# Films that contain molybdenum: surface energy and mean nearest-neighbour distance

What follows is a table of surface energy and mean nearest-neighbour distance for 18 films that contain molybdenum, all of it calculated with SevenNet-l3i5 in SevenNet 0.13.0.

| crystal | crystal structure | film | surface energy (J/m²) | mean nearest-neighbour distance (Å) |
|---|---|---|---|---|
| Al6FeMo(010) | C2/m | 7.3 Å | 1.50 | 2.55 |
| Pt2Mo(001) | Immm | 16.7 Å | 2.03 | 2.74 |
| MoP(11-20) | WC type | 14.6 Å | 1.68 | 2.43 |
| TiMo(100) | Cmmm | 9.5 Å | 2.13 | 2.65 |
| W2Mo(100) | C2/m | 9.5 Å | 4.34 | 2.70 |
| CrMo3N4(10-10) | P-3m1 | 7.3 Å | 1.91 | 2.09 |
| NbMoN2(11-20) | P-6m2 | 4.4 Å | 1.30 | 2.04 |
| WMoSi4(010) | P2_1/m | 4.5 Å | 1.37 | 2.61 |
| RuMo(11-20) | WC type | 9.7 Å | 2.64 | 2.60 |
| Mo6C5(110) | C2/m | 8.8 Å | 2.20 | 2.05 |
| WMo2(010) | C2/m | 8.9 Å | 2.83 | 2.67 |
| NiMoSi(110) | half-Heusler | 4.0 Å | 1.94 | 2.34 |
| TaMoSi2Ge2(100) | C2/m | 8.1 Å | 0.90 | 2.65 |
| MoN(11-20) | WC type | 7.2 Å | 1.71 | 2.12 |
| ZrTaMo(010) | Cmmm | 13.9 Å | 1.33 | 2.70 |
| MoP2(100) | C2/m | 14.9 Å | 1.37 | 2.42 |
| WMoN2(100) | Imm2 | 4.3 Å | 1.64 | 2.07 |
| W2MoN3(11-20) | P-6m2 | 7.1 Å | 1.72 | 2.10 |

- If I sort the table by surface energy, W2Mo(100) comes out on top at 4.34 J/m² and TaMoSi2Ge2(100) at the bottom at 0.90 J/m².
- In this table I find no clear connection between the mean nearest-neighbour distance and the surface energy.
- For WMo2(010) and TaMoSi2Ge2(100), the mean nearest-neighbour distances of 2.67 Å and 2.65 Å are practically the same, while the surface energies of 2.83 J/m² and 0.90 J/m² differ clearly.